With CAM-B3LYP in VASP 6.6.1, the band gaps were calculated for 11 crystals of three elements. The results are listed in the table. For the structures, an earlier relaxation with r2SCAN was used. No calculation gives the mean atomic mass. It is read from the formula.

```
crystal   structure  mean atomic mass (u)  band gap (eV)
Zn2CdO3      Cmc2_1                    49          4.856
SrTiO3       P2_1/m                    37          8.866
Al6C3N2        R-3m                    21          4.414
Ga3Sb2As       Imm2                    88          2.860
Hf2N2O       I4/mmm                    80          6.031
Al3Sb2As       Imm2                    67          4.408
Cd5HgTe6       P31m                   127          3.615
Cd2HgTe3     Cmc2_1                   135          3.341
CdHg5Te6       P31m                   157          2.428
Ga3AlAs4      P-43m                    67          3.919
Ti2N2O       I4/mmm                    28          4.669
```

The band gap ranges from 2.428 eV for CdHg5Te6 to 8.866 eV for SrTiO3. In most cases, a larger band gap goes with a lower mean atomic mass. Exceptions may occur. Hf2N2O is an exception. Its band gap is larger than that of Al6C3N2 (6.031 eV against 4.414 eV). Yet its mean atomic mass, 80 u, is higher than that of Al6C3N2, 21 u.